Computed net spin moment per atom and formation energy for crystals that contain nickel

Using PBE+U as implemented in VASP 6.6.1, we computed the net spin moment per atom and formation energy of 11 crystals that contain nickel. The table below summarizes these values. The mean atomic mass in the table is not a calculated result, but follows directly from the chemical formula. Whether all of these crystals can be made is not something these calculations reveal, and some of them have so far existed only on paper.

| crystal | net moment per atom (μB) | mean atomic mass (u) | formation energy (eV/atom) |
|---|---|---|---|
| Gd3Ni7B2 (P6_3/mmc) | 1.785 | 75.4 | -0.44 |
| GdAl3Ni (Pnma) | 1.466 | 59.4 | -0.58 |
| Gd2Ni17Si9 (Fmmm) | 0.511 | 55.9 | -0.59 |
| NaLi3Ni4O8 (C2/m) | 0.250 | 25.4 | -1.47 |
| Cs2MnNiF6 (R3m) | 0.200 | 49.3 | -2.83 |
| KBa2Ni3O6 (Fmmm) | 0.083 | 48.8 | -1.70 |
| Na2NiCuF6 (P4mm) | 0.000 | 28.2 | -2.41 |
| Li2InNiF7 (Imma) | 0.000 | 29.1 | -2.76 |
| Ca5V4NiO15 (P-3m1) | 0.000 | 28.1 | -2.67 |
| K2Na4Ni2O5 (P4_2/mnm) | 0.000 | 28.3 | -1.34 |
| NiWO3F2 (Cmcm) | 0.000 | 46.9 | -2.20 |

There is a broad tendency for the mean atomic mass to be higher in crystals whose net spin moment per atom is larger. The trend does not hold for NaLi3Ni4O8 and NiWO3F2. Although the net spin moment per atom of NaLi3Ni4O8, 0.250 μB, is larger than that of NiWO3F2, 0.000 μB, its mean atomic mass is lower, at 25.4 u against 46.9 u. Of the entries, 3 crystals contain gadolinium, and their mean net spin moment per atom is 1.254 μB, whereas the remaining crystals average 0.067 μB.